With UPET 0.3.1, the longitudinal speed of sound and Debye temperature were computed at the PET-OMat-S level for 15 crystals that contain titanium, which are collected in the following table. The mean atomic mass listed in the table follows from the formula of each crystal rather than from the computed results.

```
crystal     structure  longitudinal speed of sound (km/s)  elastic Debye temperature (K)  mean atomic mass (u)
Ti3WSi2Ge2         Pm                                 5.6                          380.5                 66.11
ZrHfTiMoO8         P2                                 6.4                          388.8                 45.13
TiTa3O8          P2/m                                 6.5                          507.3                 59.89
Ti5Co11          P4mm                                 5.8                          430.2                 55.47
TiTaC2         P4/mmm                                 7.4                          653.8                 63.21
TiTa3P4         Pm-3m                                 5.4                          374.3                 89.33
Ti2Ag2SiGe     Pmn2_1                                 5.2                          362.5                 68.70
TiCo8W3          P3m1                                 5.4                          417.0                 89.24
TiAlNi2       Heusler                                 6.3                          446.6                 48.06
Li3TiAl2O6       C2/m                                 8.2                          738.1                 18.22
TiMoN2           P3m1                                 8.7                          767.2                 42.96
TiNbN2           P2/m                                 8.0                          641.1                 42.20
TiTa8AlC6       P-6m2                                 5.5                          423.0                 99.66
ZrTi3Si4       Cmc2_1                                 7.6                          582.1                 43.40
ZrTiSi2        Pmn2_1                                 7.2                          547.8                 48.82
```

For most crystals in the table, a higher longitudinal speed of sound is accompanied by a higher Debye temperature. Against this tendency, the Debye temperature of Ti3WSi2Ge2 (380.5 K) is lower than that of TiCo8W3 (417.0 K), even though the longitudinal speed of sound of Ti3WSi2Ge2 (5.6 km/s) is higher than that of TiCo8W3 (5.4 km/s). At the upper end of the range of Debye temperature lies TiMoN2 with 767.2 K. At the lower end lies Ti2Ag2SiGe with 362.5 K.